Lanthanum-doped crystals: change in volume per atom, substitution energy and distance to the site's neighbours

The table lists the change in volume per atom, substitution energy and distance to the site's neighbours of 15 lanthanum-doped crystals. All values were calculated with PET-OMat-S in UPET.

| crystal | crystal structure | defect | change in volume (%) | substitution energy (eV) | mean distance to neighbours (Å) |
|---|---|---|---|---|---|
| CdPt3 | Cu3Au type | La-doped, cell of 32 atoms | 1.934 | -2.213 | 2.94 |
| Pa3Sb4 | I-43d | La-doped, cell of 28 atoms | 1.118 | -1.433 | 3.25 |
| SrPd5 | P6/mmm | La-doped, cell of 36 atoms | -0.164 | -1.380 | 3.36 |
| Ba2ZrTiO6 | Fm-3m | La-doped, cell of 40 atoms | -0.753 | -1.042 | 2.82 |
| Ba2TiNbO6 | P4/mmm | La-doped, cell of 30 atoms | -0.643 | -0.545 | 2.85 |
| Mg3Zn5O8 | Pm | La-doped, cell of 32 atoms | 4.460 | -0.240 | 2.28 |
| Ba3SrNb2O9 | P-3m1 | La-doped, cell of 30 atoms | -1.302 | -0.143 | 2.88 |
| Ba5Al5Pb | P-6m2 | La-doped, cell of 33 atoms | -1.771 | -0.103 | 3.40 |
| SrHfO3 | I4/mcm | La-doped, cell of 30 atoms | -0.042 | 0.025 | 2.69 |
| AcBa3 | P6_3/mmc | La-doped, cell of 24 atoms | -2.517 | 0.257 | 4.18 |
| YC2 | I4/mmm | La-doped, cell of 24 atoms | 2.668 | 0.386 | 2.72 |
| YCuO2 | R-3m | La-doped, cell of 28 atoms | 2.396 | 0.460 | 2.42 |
| ThTc2Si2 | I4/mmm | La-doped, +1.6% biaxial strain in the (001) plane, cell of 25 atoms | 0.663 | 0.485 | 3.32 |
| Ba2SiTe4 | P2_1/m | La-doped, cell of 28 atoms | -1.715 | 0.596 | 3.36 |
| YN | rock salt | La-doped, cell of 54 atoms | 0.986 | 1.262 | 2.53 |

In this table, the substitution energy and the distance to the site's neighbours show no clear relation. The highest substitution energy belongs to La-doped YN. The lowest substitution energy belongs to La-doped CdPt3. Of the crystals in the table, 3 contain yttrium. For these, the substitution energy averages 0.703 eV. For the rest, it averages -0.478 eV. The defects are neutral. Their energies are for atoms exchanged with the pure elements.